# Calculated maximum atomic spin moment and gap between filled and empty levels of germanium-doped crystals that contain oxygen

Here we collect calculated values of the maximum atomic spin moment and gap between filled and empty levels for 12 germanium-doped crystals that contain oxygen. Every value comes from r2SCAN calculations run in VASP 6.6.1.

```
crystal,crystal structure,defect,max. spin moment of an atom (μB),gap between filled and empty levels (eV)
YPO4,I4_1/amd,"Ge-doped, cell of 36 atoms",0.1,0.0
TaVO5,P4/nmm,"Ge-doped, cell of 28 atoms",0.1,0.0
Ba3ZnN2O,P4/mmm,"Ge-doped, cell of 28 atoms",0.2,0.0
ZnN2O6,Pa-3,"Ge-doped, cell of 36 atoms",0.1,0.0
Al3GaO6,Cm,"Ge-doped, cell of 40 atoms",0.3,0.6
YAlO3,R32,"Ge-doped, cell of 40 atoms",0.3,0.7
ScAl2BiO6,R3,"Ge-doped, cell of 40 atoms",0.3,0.8
Na3BiO4,P2/c,"Ge-doped, cell of 32 atoms",0.4,1.0
LaB2ClO4,P-1,"Ge-doped, cell of 32 atoms",0.3,1.2
RbNa2BO3,Pmmn,"Ge-doped, cell of 28 atoms",0.2,1.3
V2O5,Pmmn,"Ge-doped, cell of 28 atoms",0.7,1.5
RbMgBO3,P6_3/mmc,"Ge-doped, cell of 36 atoms",0.3,1.6
```

If we separate out the 3 crystals that contain boron, their mean gap between filled and empty levels comes to 1.4 eV, compared with 0.5 eV for the rest. There is a tendency, rather than a strict rule, for a larger maximum atomic spin moment to accompany a larger gap between filled and empty levels. One case running against this is Ge-doped Al3GaO6, whose maximum atomic spin moment (0.3 μB) exceeds that of Ge-doped RbNa2BO3 (0.2 μB) while its gap between filled and empty levels (0.6 eV) is smaller than that of Ge-doped RbNa2BO3 (1.3 eV). A further exception is Ge-doped Na3BiO4, which has a larger maximum atomic spin moment than Ge-doped RbMgBO3 (0.4 μB compared with 0.3 μB) but a smaller gap between filled and empty levels (1.0 eV compared with 1.6 eV).